## A table of minimum optical phonon frequency, formation energy and c-axis Drude plasma energy for crystals that contain indium

The table below lists the minimum optical phonon frequency, formation energy and c-axis Drude plasma energy of 9 crystals that contain indium. All values were calculated with r2SCAN in the unnamed plane-wave code.

| crystal | structure | min. optical phonon at Γ (cm⁻¹) | formation energy (eV/atom) | c-axis Drude plasma energy (eV) |
|---|---|---|---|---|
| InAuPd2 | P4/mmm | 94.9 | -0.481 | 4.644 |
| In2Rh | P4/mmm | 83.1 | -0.422 | 4.807 |
| In2Ni | P4/mmm | 78.0 | -0.134 | 6.715 |
| In2SbP | R-3m | 77.4 | -0.062 | 5.802 |
| In2Cu | P4/mmm | 67.6 | 0.040 | 9.113 |
| InCu2Au | P4/mmm | 56.8 | -0.060 | 8.517 |
| InAg2Au | P-6m2 | 47.3 | 0.013 | 7.242 |
| InAg2Au | P3m1 | 43.5 | -0.010 | 7.442 |
| InBP2 | R-3m | -46.0 | 0.477 | 8.872 |

Among these crystals, the c-axis Drude plasma energy is highest for In2Cu, where it reaches 9.113 eV. It is lowest for InAuPd2, at 4.644 eV. As a rule, crystals with a higher formation energy also have a higher c-axis Drude plasma energy, though the rule does not hold in every case. We can see an exception when we compare InAg2Au (P-6m2) with InCu2Au. InAg2Au (P-6m2) has the higher formation energy (0.013 eV/atom against -0.060 eV/atom), and yet its c-axis Drude plasma energy of 7.242 eV is lower than the 8.517 eV of InCu2Au.

Let us look at the signs in the table. A frequency with a minus sign is an imaginary frequency, and its presence means that this form of the structure is not stable.